Calculated density and lattice parameter a for crystals of space group I4/mcm that contain boron

For 10 crystals of space group I4/mcm that contain boron, the density and lattice parameter a were calculated with PET-OMAD-S in UPET 0.3.1, and the results are collected below. Unlike the other columns, the mean atomic mass is not calculated but taken from the chemical formula.

| crystal | density (g/cm³) | mean atomic mass (u) | a (Å) |
|---|---|---|---|
| V5SiB2 | 5.788 | 38 | 5.7254 |
| SrB2C2 | 3.819 | 27 | 5.3842 |
| V5PbB2 | 7.904 | 60 | 5.8402 |
| Cr5B3 | 6.796 | 37 | 5.3704 |
| Ti5SiB2 | 4.584 | 36 | 6.0396 |
| Mn2B | 7.863 | 40 | 5.0115 |
| Re2B | 18.597 | 128 | 5.4581 |
| Cr2B | 6.965 | 38 | 5.0843 |
| Mo5SiB2 | 8.869 | 66 | 6.0000 |
| Ni2B | 8.359 | 43 | 4.9243 |

Of the crystals in the table, Ti5SiB2 has the largest lattice parameter a, at 6.0396 Å, while Ni2B has the smallest, at 4.9243 Å. The density does not follow the lattice parameter a in any clear way here. The 3 crystals that contain silicon have a mean lattice parameter a of 5.9217 Å, against 5.2961 Å for the others.